Below are longitudinal speed of sound, Fermi velocity and elastic constant C44 of 8 crystals of space group R-3m. All values come from LDA calculations in CP2K.

```
crystal,longitudinal speed of sound (km/s),mean Fermi velocity (×10⁵ m/s),C44 (GPa)
Si3Ge,7.36,8.215,57
Si3Sn,6.25,7.811,46
CaGe2,4.83,4.591,45
ZnGeSe2,4.44,6.234,38
Cd2TeS,3.99,5.557,37
ZnGeTe2,3.84,8.044,33
SiSn,4.56,4.494,31
Hg2SeS,3.42,6.107,29
```

- Where the longitudinal speed of sound is higher, the elastic constant C44 is mostly higher as well.
- One exception is SiSn compared with Cd2TeS: its longitudinal speed of sound is higher (4.56 km/s against 3.99 km/s), but its elastic constant C44 is lower (31 GPa against 37 GPa).
- Of the crystals listed, Si3Ge has the highest elastic constant C44 (57 GPa) and Hg2SeS the lowest elastic constant C44 (29 GPa).
- Separating the 3 crystals that contain silicon gives a mean elastic constant C44 of 45 GPa for them and 36 GPa for the rest.